Crystals that contain selenium: computed minimum direct gaps

The table summarizes the minimum direct gaps computed for 12 crystals that contain selenium, using the PBEsol+D3 method as implemented in GPAW 26.7.0. Prior to these calculations, all structures were relaxed with PBE. The mean atomic mass is not a calculated result but follows directly from the chemical formula.

\begin{tabular}{lrr}
\hline
crystal & mean atomic mass (u) & minimum direct gap (eV) \\
\hline
MgSeO4 (Cmcm) & 27.9 & 3.0 \\
ZnSeO4 (Cmcm) & 34.7 & 2.1 \\
Cd2SeSO8 (Pm) & 38.7 & 2.3 \\
CdSeO4 (Cmcm) & 42.6 & 1.9 \\
Mg8TeSe3S4 (P3m1) & 42.9 & 1.2 \\
MgZn3Se4 (Pmm2) & 67.0 & 1.3 \\
CaZn3Se4 (Amm2) & 69.0 & 1.2 \\
ZnSe (zinc blende) & 72.2 & 1.1 \\
Zn4TeSe3 (P-43m) & 78.3 & 0.9 \\
Ga2CdSe4 (I-4) & 81.1 & 1.3 \\
Mg2CdHgSe4 (Pmm2) & 84.7 & 0.8 \\
Zn3CdTe2Se2 (P-4m2) & 90.2 & 0.6 \\
\hline
\end{tabular}

Among the crystals listed, MgSeO4 exhibits the largest minimum direct gap, at 3.0 eV, while Zn3CdTe2Se2 exhibits the smallest, at 0.6 eV. A broad inverse correlation between mean atomic mass and minimum direct gap is observed, with a higher mean atomic mass mostly going together with a smaller minimum direct gap. This tendency is not followed by Ga2CdSe4 and Mg8TeSe3S4. Although the mean atomic mass of Ga2CdSe4 is higher (81.1 u against 42.9 u), its minimum direct gap of 1.3 eV is larger than the 1.2 eV of Mg8TeSe3S4. When the crystals are divided according to whether they contain oxygen, mean minimum direct gaps of 2.3 eV (for the 4 that do) and 1.1 eV (for the others) are obtained.